Computed minimum direct gap and effective hole mass for crystals that contain sulfur

The table below lists the minimum direct gap and effective hole mass of 7 crystals that contain sulfur, calculated with PBE in PySCF. The geometries come from an earlier relaxation with r2SCAN. Unlike the other columns, the mean atomic mass is derived from the formula rather than from the calculations.

```
crystal	mean atomic mass (u)	minimum direct gap (eV)	hole mass (mₑ)
PbS (rock salt)	120	0.301	0.11
HfSnSO2 (P4/mmm)	72	0.750	0.13
CsLi3S2 (P-3m1)	36	2.896	2.54
SrS (rock salt)	60	3.336	0.51
Pb4Te2SeS (Pmm2)	149	0.428	0.11
Pb3SeS2 (I4/mmm)	127	0.385	0.13
Au3AsS3 (R3m)	109	0.678	1.35
```

Across the table, the mean atomic mass is usually lower where the minimum direct gap is larger. The tendency does not hold for Pb4Te2SeS and PbS: Pb4Te2SeS has the larger minimum direct gap of the two, 0.428 eV against 0.301 eV, but its mean atomic mass, 149 u, is higher than that of PbS, 120 u.